**Calculated band gaps: crystals with the wurtzite structure**

Calculated band gaps of 7 crystals with the wurtzite structure are given below. Method: G0W0@LDA. Program: ABINIT 10.8.3. Before these calculations, all structures had been relaxed with r2SCAN. Mean atomic mass is fixed by the formula and is not a calculated quantity.

| crystal | mean atomic mass (u) | band gap (eV) |
|---|---|---|
| SiC | 20.05 | 3.19 |
| AlN | 20.49 | 5.92 |
| AlP | 28.98 | 2.77 |
| SiGe | 50.36 | 0.83 |
| AlAs | 50.95 | 2.18 |
| GaAs | 72.32 | 0.92 |
| InP | 72.90 | 1.20 |

The largest band gap belongs to AlN, at 5.92 eV. The smallest belongs to SiGe, at 0.83 eV. The table shows a tendency toward a smaller band gap in crystals with a higher mean atomic mass. Against the tendency: mean atomic mass 72.90 u for InP and 50.36 u for SiGe, band gap 1.20 eV and 0.83 eV. The band gap of InP is thus larger despite its higher mean atomic mass. The series AlN 5.92 eV, AlP 2.77 eV, AlAs 2.18 eV replaces one element by the next below it in its group. The band gap falls at each step. The 3 crystals that contain aluminium have a mean band gap of 3.62 eV, the others one of 1.53 eV.